For 12 point defects in crystals that contain oxygen, the maximum gap near the Fermi level and maximum atomic spin moment were calculated with vdW-DF-cx in SIESTA and collected in the table below. All crystal structures came from an earlier relaxation with PBE.

| crystal | crystal structure | defect | max. gap near the Fermi level (eV) | max. spin moment of an atom (μB) |
|---|---|---|---|---|
| BiFeO3 | R3c | Co-doped, cell of 30 atoms | 0.384 | 3.722 |
| La2SnPbO6 | R-3 | In-doped, cell of 40 atoms | 1.514 | 0.356 |
| LaYO3 | P-3m1 | Ba-doped, cell of 30 atoms | 3.618 | 0.154 |
| AlGaO3 | C2/m | 16.7% Pb | 1.343 | 0.223 |
| Cd2SnO4 | Pbam | Cd vacancy, cell of 27 atoms | 0.399 | 0.286 |
| Sc2O3 | C2/m | Sc vacancy (site 1 of 3), cell of 29 atoms | 3.123 | 0.597 |
| Hf2SiGeO8 | I-4 | Hf vacancy (site 1 of 2), cell of 23 atoms | 3.531 | 0.744 |
| ZrCdB2O6 | R-3 | Ge-doped, cell of 40 atoms | 1.946 | 0.406 |
| HfTiSi2O8 | I-4m2 | P-doped, cell of 36 atoms | 0.944 | 0.658 |
| Mg2GeSnO6 | R3 | Sn vacancy, cell of 39 atoms | 2.191 | 0.574 |
| BaSrO2 | P4/mmm | Cs-doped, cell of 32 atoms | 2.245 | 0.158 |
| AlInO3 | R32 | Pb-doped, cell of 40 atoms | 1.050 | 0.210 |

Co-doped BiFeO3 came out with the largest maximum atomic spin moment (3.722 μB), while Ba-doped LaYO3 had the smallest (0.154 μB). The table showed no evident trend linking the maximum gap near the Fermi level to the maximum atomic spin moment.